This table contains calculated values of the volume per atom and density for 15 crystals of space group Pm-3m. The calculations were made with PBE in VASP. The mean atomic mass is not a calculated result but follows from the formula.

| crystal | volume per atom (Å³) | density (g/cm³) | mean atomic mass (u) |
|---|---|---|---|
| Si3B4 | 10.2 | 2.97 | 18.2 |
| GaO4 | 11.9 | 3.74 | 26.7 |
| Ti3SiN | 13.6 | 4.53 | 37.1 |
| Co4F | 12.2 | 6.92 | 50.9 |
| Mo3N2 | 13.2 | 7.98 | 63.2 |
| SiSe4 | 22.4 | 5.09 | 68.8 |
| Zr4B | 20.8 | 6.01 | 75.1 |
| Ge3Se4 | 25.2 | 5.03 | 76.3 |
| Li3ReBi | 22.0 | 6.29 | 83.2 |
| CaSn3Se4 | 27.6 | 5.36 | 89.0 |
| PdGe | 20.1 | 7.41 | 89.5 |
| Zr4W | 25.0 | 7.28 | 109.7 |
| Sn4Te | 40.3 | 4.97 | 120.5 |
| Ba4Te3 | 50.2 | 4.40 | 133.2 |
| PtGe | 20.2 | 10.98 | 133.9 |

Ba4Te3 has the largest volume per atom of the table, 50.2 Å³, and Si3B4 the smallest, 10.2 Å³. The mean atomic mass mostly increases along with the volume per atom. This does not hold for Ge3Se4 and PtGe. The volume per atom of Ge3Se4 is larger, 25.2 Å³ against 20.2 Å³, while its mean atomic mass is lower, 76.3 u against 133.9 u. SiSe4 is also an exception. Although a larger volume per atom is recorded for SiSe4 than for PdGe (22.4 Å³ vs. 20.1 Å³), a lower mean atomic mass is obtained for it (68.8 u vs. 89.5 u).